## Computed mean nearest-neighbour distance, minimum optical phonon frequency and maximum zone-centre phonon frequency without LO shift, crystals of four elements

Scope: 15 crystals of four elements. Quantities: mean nearest-neighbour distance, minimum optical phonon frequency and maximum zone-centre phonon frequency without LO shift. Method: SevenNet-0, run in SevenNet 0.13.0.

| crystal | structure | mean nearest-neighbour distance (Å) | min. optical phonon at Γ (cm⁻¹) | max. phonon at Γ, no LO shift (cm⁻¹) |
|---|---|---|---|---|
| SiSn2CO8 | Cmmm | 1.68 | -97 | 2297.5 |
| ZrHfGe2O8 | Pm | 1.86 | 73 | 850.5 |
| Al5GaAs2N4 | P31m | 2.00 | 107 | 605.7 |
| Lu2YAlO6 | I4/m | 2.00 | -269 | 826.3 |
| Mg2Zn3Cd2O7 | R3m | 2.02 | 32 | 575.3 |
| SrSc2ZrO6 | R32 | 2.07 | -243 | 710.5 |
| NaTi2BiO6 | I-42m | 2.07 | -162 | 769.8 |
| Zr3SnPb2O9 | P-3m1 | 2.22 | -163 | 807.5 |
| Ba2ZrRuO6 | Fm-3m | 2.22 | 99 | 736.4 |
| Ba2HfTaO6 | Fm-3m | 2.24 | 94 | 631.5 |
| ScPb2BiO6 | Fm-3m | 2.25 | -191 | 772.2 |
| MnCr4FeS8 | F-43m | 2.35 | 92 | 332.6 |
| Al4SbAs2P | P3m1 | 2.46 | 43 | 411.1 |
| MgCd3Se2S2 | Amm2 | 2.56 | 36 | 287.1 |
| InCuPCl | P-6m2 | 2.61 | -31 | 247.4 |

InCuPCl has the largest mean nearest-neighbour distance in the table, 2.61 Å, and SiSn2CO8 the smallest, 1.68 Å. The maximum zone-centre phonon frequency without LO shift and the mean nearest-neighbour distance tend to move in opposite directions. Where the maximum zone-centre phonon frequency without LO shift is higher, the mean nearest-neighbour distance is mostly smaller. ScPb2BiO6 departs from the tendency relative to Mg2Zn3Cd2O7: a higher maximum zone-centre phonon frequency without LO shift (772.2 cm⁻¹ against 575.3 cm⁻¹) with a larger mean nearest-neighbour distance (2.25 Å against 2.02 Å).

Phonon frequencies listed as negative are imaginary. A structure with any such frequency is not stable in this form. The calculations do not address whether these crystals can all be made. Some have not been made.